**Computed mean nearest-neighbour distance and elastic constant C33 of crystals that contain iron**

The table lists the mean nearest-neighbour distance and elastic constant C33 of 13 crystals that contain iron, calculated with SevenNet-l3i5 in SevenNet.

| crystal | structure | mean nearest-neighbour distance (Å) | C33 (GPa) |
|---|---|---|---|
| MnFeNi | I4mm | 2.3916 | 378.35 |
| Fe2Re | P6_3/mmc | 2.4334 | 433.16 |
| Fe2BiP | P-6m2 | 2.4184 | 175.55 |
| ZrFeP | P-62m | 2.4807 | 310.59 |
| FePt3Si4 | R3 | 2.3512 | 254.05 |
| Sr3ZnFe2O6 | P4/mmm | 2.1888 | 138.69 |
| Fe2SbP | P-6m2 | 2.4179 | 191.74 |
| Sr2Fe2O5 | P4/mmm | 2.0883 | 199.41 |
| FeNi2Pt | P-6m2 | 2.4956 | 278.02 |
| CrFeB2 | I4_1md | 1.9560 | 360.06 |
| Ti2MnFe | P4/mmm | 2.5676 | 350.28 |
| VFeCu2Sb2 | P4mm | 2.6521 | 195.19 |
| FeCoNi6 | R-3m | 2.4083 | 421.34 |

In this table, the elastic constant C33 and the mean nearest-neighbour distance vary largely independently of each other.